### Mean nearest-neighbour distance and maximum zone-centre phonon frequency without LO shift of crystals that contain arsenic

The table below lists the mean nearest-neighbour distance and maximum zone-centre phonon frequency without LO shift of 10 crystals that contain arsenic, calculated with PBEsol in GPAW 26.7.0.

```
crystal   structure  mean nearest-neighbour distance (Å)  max. phonon at Γ, no LO shift (cm⁻¹)
Al4AsP3       P-4m2                                 2.39                                457.25
RbZn4As3     P4/mmm                                 2.64                                227.78
Na3As         Fm-3m                                 3.07                                180.15
TiCdAsP         R3m                                 2.39                                429.79
K3As          Fm-3m                                 3.47                                123.93
BiAsO4          I-4                                 1.80                                814.43
AlAs      rock salt                                 2.63                                195.33
GaIn2As3       Imm2                                 2.52                                252.24
Al4SbAs3      P-43m                                 2.50                                380.51
ZnGeAs2       I-42d                                 2.44                                271.40
```

As a rule, the maximum zone-centre phonon frequency without LO shift tends to be lower where the mean nearest-neighbour distance is larger. Against the tendency, the maximum zone-centre phonon frequency without LO shift of RbZn4As3 is higher than that of AlAs (227.78 cm⁻¹ against 195.33 cm⁻¹), even though RbZn4As3 has the larger mean nearest-neighbour distance (2.64 Å against 2.63 Å).